We calculated the lattice parameter a and shear modulus of 10 crystals of space group Fm-3m. The method was AM05, and the program was SIESTA 5.4.2. The results are in the table. The mean atomic mass was not a result of the calculations. It followed from the formula.

```
crystal       a (Å)  shear modulus (GPa)  mean atomic mass (u)
LiAg7        8.0913                 37.4                 95.25
CsRbCd2Br6  11.0982                 11.9                 92.26
Ba6GeSnO2   10.7883                 27.6                104.73
Sr2TiSnO6    7.9957                103.8                 43.78
K2TaSbO6     8.0056                122.0                 47.69
Cs2PtF6      9.0450                  6.8                 63.88
Cs2CrF6      8.9508                  4.6                 47.98
Ba2TaAlO6    7.9704                109.6                 57.86
RbKCd2F6     8.8808                 23.3                 46.34
Ba2NbAlO6    7.9611                112.0                 49.05
```

The highest shear modulus belonged to K2TaSbO6. It came to 122.0 GPa. The lowest belonged to Cs2CrF6, at 4.6 GPa. A higher shear modulus generally went with a smaller lattice parameter a. This was a tendency, not a strict rule. Compare CsRbCd2Br6 with Cs2CrF6. The shear modulus of CsRbCd2Br6 was 11.9 GPa, that of Cs2CrF6 was 4.6 GPa. The lattice parameter a came to 11.0982 Å and 8.9508 Å. So the lattice parameter a of CsRbCd2Br6 was larger, against the tendency. Among the crystals that contain oxygen, 5 in all, the shear modulus averaged 95.0 GPa. The remaining crystals averaged 16.8 GPa.